This page collects calculated values of electron affinity, minimum direct gap and ionisation energy for 6 films that contain chlorine. All calculations were carried out in VASP with rSCAN. The geometries were taken from an earlier relaxation performed with r2SCAN.

\begin{tabular}{lrrrrr}
\hline
crystal & crystal structure & film & electron affinity (eV) & minimum direct gap (eV) & ionisation energy (eV) \\
\hline
CdCl2(001) & Pnnm & 9.7 Å & 4.691 & 3.07 & 7.718 \\
SrCaPCl(110) & P4/mmm & 6.1 Å & 2.291 & 1.51 & 3.801 \\
InCl(001) & Cmcm & 6.7 Å & 3.169 & 2.38 & 5.442 \\
KCl(110) & rock salt & 11.0 Å & 1.047 & 5.05 & 6.100 \\
YTeCl(11-20) & P6\_3mc & 8.5 Å & 3.476 & 2.24 & 5.601 \\
CaCl2(001) & Pnnm & 4.1 Å & 2.158 & 6.22 & 8.377 \\
\hline
\end{tabular}

Taken as a whole, the entries with a larger minimum direct gap also show a higher ionisation energy in most cases. The trend does not hold for InCl(001) and YTeCl(11-20). Although the minimum direct gap of InCl(001) is larger (2.38 eV compared with 2.24 eV), its ionisation energy of 5.442 eV is lower than the 5.601 eV of YTeCl(11-20). Among the crystals listed, CaCl2(001) has the largest minimum direct gap, at 6.22 eV, while SrCaPCl(110) has the smallest, at 1.51 eV.